Computed data for sheets that contain magnesium: minimum direct gap and ionisation energy

For 15 sheets that contain magnesium, the table gives the minimum direct gap and ionisation energy as calculated with PBE+D3(BJ) in VASP 6.6.1.

```
crystal             form  minimum direct gap (eV)  ionisation energy (eV)
CaMg2I6         2 layers                      3.6                   6.375
MgPb3I8         2 layers                      2.6                   6.093
Mg4H2O5     single layer                      2.6                   3.637
MgZnH4O4    single layer                      2.5                   3.853
Mg2SnBr6    single layer                      3.3                   6.307
Mg2ZnCl6        2 layers                      5.0                   7.962
MgCdBr2Cl2  single layer                      3.7                   7.269
Mg4I5Br3        2 layers                      3.7                   6.378
MgSbSe3         3 layers                      1.1                   5.882
MgH2O2          5 layers                      3.4                   4.406
MgGeBr6     single layer                      1.6                   7.073
MgBr2           2 layers                      4.7                   7.314
MgCl2           2 layers                      6.0                   8.194
MgCd2Cl6    single layer                      4.2                   7.978
MgZnBr4     single layer                      3.6                   7.121
```

Where the ionisation energy is higher, the minimum direct gap is mostly larger as well. One exception is MgGeBr6, whose ionisation energy (7.073 eV) is higher than that of MgH2O2 (4.406 eV) while its minimum direct gap (1.6 eV) is smaller than that of MgH2O2 (3.4 eV). Of all entries, MgCl2 has the largest minimum direct gap and MgSbSe3 the smallest minimum direct gap, with 6.0 eV and 1.1 eV.